I've put the electron affinity, ionisation energy and band gap of 9 films with (110) faces into the table below. The figures come from HSE06@PBE calculations run in GPAW. These calculations start from structures relaxed earlier with PBEsol.

```
crystal       crystal structure              film  electron affinity (eV)  ionisation energy (eV)  band gap (eV)
SnO2(110)                rutile            10.1 Å                    6.42                     8.6           2.17
Sn2SeS3(110)               Imm2             5.2 Å                    4.36                     6.3           1.97
SnS(110)                   Pnma             9.4 Å                    4.18                     5.3           1.12
InAlN2(110)               I-42d             5.0 Å                    4.14                     5.9           1.76
GaAlAs2(110)             Pmn2_1             7.2 Å                    3.62                     4.7           1.06
SiGe(110)           zinc blende  11.8 Å, H-capped                    3.22                     4.8           1.56
SiSn(110)           zinc blende  10.6 Å, H-capped                    3.19                     4.8           1.61
Si(110)                 diamond   5.8 Å, H-capped                    3.07                     5.2           2.16
SiC(110)            zinc blende   4.6 Å, H-capped                    2.17                     5.9           3.70
```

The ionisation energy ranges from 4.7 eV for GaAlAs2(110) up to 8.6 eV for SnO2(110). On the whole, crystals with a larger band gap also have a higher ionisation energy, though not without exceptions. The trend breaks down for SiSn(110) and SnS(110). Although SiSn(110) has the larger band gap of the two (1.61 eV and 1.12 eV), its ionisation energy is lower than that of SnS(110) (4.8 eV and 5.3 eV). Si(110) is another exception: its band gap is larger than that of InAlN2(110) (2.16 eV against 1.76 eV), yet its ionisation energy is lower (5.2 eV against 5.9 eV). With a band gap of 2.17 eV, SnO2(110) is very close to Si(110) at 2.16 eV. Their ionisation energy is another matter, at 8.6 eV and 5.2 eV respectively.